Summary of minimum optical phonon frequency, lattice parameter c and mean nearest-neighbour distance in crystals of space group P31m that contain arsenic

This table covers 6 crystals of space group P31m that contain arsenic. Their minimum optical phonon frequency, lattice parameter c and mean nearest-neighbour distance were calculated in tblite at the GFN1-xTB level.

\begin{tabular}{lrrr}
\hline
crystal & min. optical phonon at Γ (cm⁻¹) & c (Å) & mean nearest-neighbour distance (Å) \\
\hline
In6As3P2N & 29.8 & 6.844 & 2.4468 \\
Ga5SbAs6 & 45.2 & 6.586 & 2.4941 \\
Al6As3P2N & 69.0 & 6.223 & 2.2230 \\
Al2Ga3InAs6 & 33.8 & 6.658 & 2.4367 \\
In6SbAs2P3 & 22.6 & 7.093 & 2.6058 \\
B6As5N & 149.3 & 5.286 & 1.8523 \\
\hline
\end{tabular}

The highest minimum optical phonon frequency in the table belongs to B6As5N (149.3 cm⁻¹), the lowest to In6SbAs2P3 (22.6 cm⁻¹). The order by lattice parameter c is the order by minimum optical phonon frequency turned around, entry for entry.